## Results for crystals that contain molybdenum: quasiparticle mass enhancement and maximum instantaneous d-shell moment

Entries: 8 crystals that contain molybdenum. Columns: quasiparticle mass enhancement and maximum instantaneous d-shell moment, as calculated with PBEsol+DMFT in w2dynamics. These calculations use structures previously relaxed with r2SCAN. The DMFT results are for the paramagnetic state at 600 K. The atomic mass column is taken from the formula and was not calculated.

| crystal | mass enhancement | max. instantaneous moment of a d shell (μB) | mean atomic mass (u) |
|---|---|---|---|
| Al5Mo (R32) | 1.046 | 1.722 | 38 |
| Ta2Mo3 (I4/mmm) | 1.064 | 1.739 | 130 |
| MoP2 (Cmc2_1) | 1.083 | 1.706 | 53 |
| NbPt2Mo5 (P-4m2) | 1.132 | 1.784 | 120 |
| Mo2N (P-31m) | 1.139 | 1.758 | 69 |
| MoSiC2 (R3m) | 1.153 | 1.750 | 37 |
| MoS2 (rutile) | 1.206 | 1.797 | 53 |
| Mg2CrMoN4 (P-3m1) | 1.361 | 1.872 | 32 |

In most cases a larger maximum instantaneous d-shell moment comes with a larger quasiparticle mass enhancement. Not every pair follows this. For NbPt2Mo5 the maximum instantaneous d-shell moment is 1.784 μB, for MoSiC2 it is 1.750 μB, yet the quasiparticle mass enhancement of NbPt2Mo5, at 1.132, is smaller than the 1.153 of MoSiC2. Of all entries, Mg2CrMoN4 has the largest quasiparticle mass enhancement at 1.361, while Al5Mo has the smallest at 1.046.